Crystals that contain antimony: shear modulus, effective electron mass and longitudinal speed of sound

This table covers 19 crystals that contain antimony. It gives their shear modulus, effective electron mass and longitudinal speed of sound, calculated with PBE. The program was GPAW 26.7.0.

| crystal | structure | shear modulus (GPa) | electron mass (mₑ) | longitudinal speed of sound (km/s) |
|---|---|---|---|---|
| K2NbSbO6 | Fm-3m | 113.86 | 0.343 | 7.9 |
| TaFeSb | half-Heusler | 90.07 | 0.353 | 5.1 |
| ScPtSb | half-Heusler | 53.44 | 1.149 | 4.5 |
| AlBSbAs | P3m1 | 53.23 | 0.256 | 5.7 |
| Al4SbP3 | Amm2 | 40.80 | 0.306 | 6.6 |
| Al4SbAsP2 | P-42m | 39.40 | 0.202 | 6.1 |
| Al3SbAs2 | Imm2 | 35.49 | 0.341 | 5.3 |
| Al2GaSbAs2 | Cm | 35.41 | 0.062 | 5.0 |
| Al3SbAs2 | I-4m2 | 35.28 | 0.110 | 5.3 |
| Al2GaSb2As | I-4m2 | 32.09 | 0.044 | 4.7 |
| GaAlSb2 | P-4m2 | 29.30 | 0.033 | 4.3 |
| AlSb | wurtzite | 28.48 | 0.152 | 4.6 |
| Al4BiSb3 | P-4m2 | 27.49 | 0.050 | 4.3 |
| Al2InSb3 | P3m1 | 25.77 | 0.038 | 4.2 |
| InAlSb2 | P-4m2 | 24.17 | 0.027 | 4.0 |
| KSbS2 | R-3m | 24.09 | 0.248 | 4.5 |
| K2Ca2SbAs | P4mm | 10.07 | 0.235 | 3.5 |
| Na4VSbAs4 | I222 | 9.30 | 1.305 | 3.4 |
| K2LiSb | Cmcm | 8.33 | 0.158 | 3.3 |

Of all entries, K2NbSbO6 has the highest longitudinal speed of sound: 7.9 km/s. At the other end is K2LiSb, with 3.3 km/s. There is a positive tendency. Where the shear modulus is higher, the longitudinal speed of sound is mostly higher too. Not every pair fits. For ScPtSb the shear modulus is 53.44 GPa and the longitudinal speed of sound is 4.5 km/s. For Al3SbAs2 (I-4m2) they are 35.28 GPa and 5.3 km/s. The longitudinal speed of sound of ScPtSb is lower, although its shear modulus is higher.